Crystals with the Heusler structure that contain antimony: computed lattice parameter a, band gap and density

Collected here are the lattice parameter a, band gap and density of 6 crystals with the Heusler structure that contain antimony, as obtained from SCAN calculations in VASP.

```
crystal   a (Å)  band gap (eV)  density (g/cm³)
InNi2Sb  6.3048            0.0            9.381
Li2AgSb  6.4882            0.0            5.922
Li2CuSb  6.2634            0.0            5.384
CsLi2Sb  7.6802            1.0            3.937
RbLi2Sb  7.4022            1.5            3.621
NaLi2Sb  6.8019            1.1            3.348
```

A tendency can be seen for the band gap to be larger in crystals whose lattice parameter a is larger. Compared with RbLi2Sb, CsLi2Sb has the larger lattice parameter a (7.6802 Å against 7.4022 Å). Even so, its band gap is smaller: 1.0 eV against 1.5 eV.